Crystals that contain zinc, computed band gap, volume per atom and density

This table covers 17 crystals that contain zinc. The columns give band gap, volume per atom and density, calculated with vdW-DF-cx in SIESTA. The mean atomic mass comes from the formula, not from the calculations.

```json
[
  {"crystal": "ZrZnNi4 (F-43m)", "band gap (eV)": 0.00, "volume per atom (Å³)": 12.50, "mean atomic mass (u)": 65.23, "density (g/cm³)": 8.7},
  {"crystal": "Zn2GaCuTe4 (I-42m)", "band gap (eV)": 0.67, "volume per atom (Å³)": 27.95, "mean atomic mass (u)": 96.80, "density (g/cm³)": 5.8},
  {"crystal": "CaZn2Cu3 (Cmmm)", "band gap (eV)": 0.00, "volume per atom (Å³)": 15.53, "mean atomic mass (u)": 60.25, "density (g/cm³)": 6.4},
  {"crystal": "MgZn3S4 (P3m1)", "band gap (eV)": 2.34, "volume per atom (Å³)": 20.88, "mean atomic mass (u)": 43.59, "density (g/cm³)": 3.5},
  {"crystal": "CaZnCu4 (Cmmm)", "band gap (eV)": 0.00, "volume per atom (Å³)": 15.12, "mean atomic mass (u)": 59.94, "density (g/cm³)": 6.6},
  {"crystal": "ZnCdSeS (R3m)", "band gap (eV)": 1.23, "volume per atom (Å³)": 24.22, "mean atomic mass (u)": 72.21, "density (g/cm³)": 5.0},
  {"crystal": "MgZn2Sn3O6 (P3m1)", "band gap (eV)": 0.36, "volume per atom (Å³)": 15.32, "mean atomic mass (u)": 50.60, "density (g/cm³)": 5.5},
  {"crystal": "Zn2TeSe (P-4m2)", "band gap (eV)": 1.01, "volume per atom (Å³)": 26.22, "mean atomic mass (u)": 84.33, "density (g/cm³)": 5.3},
  {"crystal": "Cu2ZnSnS4 (I-42m)", "band gap (eV)": 0.00, "volume per atom (Å³)": 19.93, "mean atomic mass (u)": 54.93, "density (g/cm³)": 4.6},
  {"crystal": "Mg3ZnO4 (P4/mmm)", "band gap (eV)": 2.63, "volume per atom (Å³)": 9.71, "mean atomic mass (u)": 25.29, "density (g/cm³)": 4.3},
  {"crystal": "Na2ZnO2 (P2_1/c)", "band gap (eV)": 1.60, "volume per atom (Å³)": 13.39, "mean atomic mass (u)": 28.67, "density (g/cm³)": 3.6},
  {"crystal": "MgZn3Te4 (P3m1)", "band gap (eV)": 1.32, "volume per atom (Å³)": 30.68, "mean atomic mass (u)": 91.36, "density (g/cm³)": 4.9},
  {"crystal": "MgZn2Hg3O6 (P3m1)", "band gap (eV)": 0.00, "volume per atom (Å³)": 14.50, "mean atomic mass (u)": 71.07, "density (g/cm³)": 8.1},
  {"crystal": "Mg5Zn2S7 (Immm)", "band gap (eV)": 0.99, "volume per atom (Å³)": 17.59, "mean atomic mass (u)": 34.05, "density (g/cm³)": 3.2},
  {"crystal": "ZnIn2O4 (spinel)", "band gap (eV)": 1.21, "volume per atom (Å³)": 13.04, "mean atomic mass (u)": 51.29, "density (g/cm³)": 6.5},
  {"crystal": "ZnPbS2 (R3m)", "band gap (eV)": 0.67, "volume per atom (Å³)": 26.33, "mean atomic mass (u)": 84.17, "density (g/cm³)": 5.3},
  {"crystal": "Mg5Zn2O7 (Immm)", "band gap (eV)": 2.56, "volume per atom (Å³)": 9.71, "mean atomic mass (u)": 26.02, "density (g/cm³)": 4.5}
]
```

A larger band gap mostly goes with a lower density. ZnIn2O4 and Cu2ZnSnS4 break the trend. The band gap is larger for ZnIn2O4 (1.21 eV) than for Cu2ZnSnS4 (0.00 eV). The density is higher for ZnIn2O4 (6.5 g/cm³) than for Cu2ZnSnS4 (4.6 g/cm³).

The mean density is 4.3 g/cm³ for the 5 crystals that contain sulfur. It is 5.8 g/cm³ for the rest. ZrZnNi4 has the highest density in the table, 8.7 g/cm³. The lowest density belongs to Mg5Zn2S7, with 3.2 g/cm³.